### Crystals that contain aluminium: shear modulus, formation energy and Poisson's ratio

For 6 crystals that contain aluminium I calculated the shear modulus, formation energy and Poisson's ratio with PBEsol, using the unnamed plane-wave code, and collected the results in the table below.

```
crystal,structure,shear modulus (GPa),formation energy (eV/atom),Poisson's ratio
AlInBSb3,Cm,33,0.176,0.27
Al4As3P,P-43m,41,-0.468,0.27
Al2Co,I4/mmm,71,-0.430,0.30
Al2GeC,P6_3/mmc,74,-0.049,0.25
Ti2Al3C4,P6_3/mmc,149,-0.432,0.20
Ga3AlN4,R-3m,166,-0.447,0.22
```

Looking down the columns, crystals with a higher Poisson's ratio usually show a lower shear modulus. Compare Al2Co with AlInBSb3. Although Al2Co has the higher Poisson's ratio, 0.30 against 0.27, its shear modulus of 71 GPa is higher than that of AlInBSb3, 33 GPa. Of all the entries, Ti2Al3C4 has the lowest Poisson's ratio (0.20), while Al2Co has the highest (0.30).